For 8 crystals that contain sodium, the table reports Young's modulus, density and elastic constant C44 as obtained from calculations with PBE. These calculations were carried out in Quantum ESPRESSO.

```
crystal              Young's modulus (GPa)  density (g/cm³)  C44 (GPa)
NaPt2 (cubic Laves)                    174           12.635      82.80
NaLiTa2O4 (P-3m1)                      256            9.096      62.24
Na2TaNbO6 (P4/mmm)                     272            5.485      76.90
NaBr (rock salt)                        28            3.103       9.57
K2NaCrF6 (Fm-3m)                        62            2.985      20.54
NaF (rock salt)                         72            2.660      26.35
Na2S (antifluorite)                     44            1.833      17.21
Na2HCl (R-3m)                           30            1.789      13.48
```

- NaPt2 shows the highest density in the table, with 12.635 g/cm³. Na2HCl lies at the other end, with 1.789 g/cm³.
- Crystals with a higher density tend to have a higher elastic constant C44.
- The trend does not hold for NaBr relative to NaF. The density is higher for NaBr (3.103 g/cm³) than for NaF (2.660 g/cm³). The elastic constant C44 of NaBr (9.57 GPa) is nonetheless lower than that of NaF (26.35 GPa).